The table below lists the mean nearest-neighbour distance, bulk modulus and Poisson's ratio of 14 crystals that contain germanium, all calculated with GFN1-xTB in tblite.

| crystal | mean nearest-neighbour distance (Å) | bulk modulus (GPa) | Poisson's ratio |
|---|---|---|---|
| Ge3Sn (Cm) | 2.5034 | 67.8 | 0.313 |
| Si4Ge3Sn (P-43m) | 2.4812 | 76.6 | 0.306 |
| Si7Ge4Sn3 (Cm) | 2.4501 | 75.1 | 0.306 |
| GeC (P6_3mc) | 2.0038 | 159.7 | 0.222 |
| Si4GeSn (C222) | 2.4509 | 78.4 | 0.302 |
| GeSn (zinc blende) | 2.6384 | 65.0 | 0.345 |
| Si3GeSn4 (Cm) | 2.4899 | 60.8 | 0.350 |
| Si4Ge5Sn (I-4m2) | 2.4763 | 73.8 | 0.304 |
| Si5Ge6Sn (C2) | 2.4658 | 75.8 | 0.294 |
| Si4GeC5 (I-4m2) | 1.9441 | 196.8 | 0.226 |
| Ge3C (P3m1) | 2.1820 | 94.8 | 0.350 |
| Ge7Sn (Cm) | 2.4976 | 67.9 | 0.312 |
| Si5GeSn2 (Amm2) | 2.4468 | 78.6 | 0.328 |
| Si6Ge7Sn (R3) | 2.4661 | 76.2 | 0.290 |

Of all the crystals in the table, Si4GeC5 has the highest bulk modulus, 196.8 GPa, and Si3GeSn4 the lowest, 60.8 GPa. As a rule of thumb, a higher bulk modulus goes with a smaller mean nearest-neighbour distance in this table, with some exceptions.

One exception: Si4Ge3Sn has a higher bulk modulus than Si7Ge4Sn3 (76.6 GPa against 75.1 GPa), while its mean nearest-neighbour distance is larger (2.4812 Å against 2.4501 Å). If we take the 3 crystals that contain carbon, their bulk modulus averages 150.4 GPa. For the rest of the table the average is 72.4 GPa.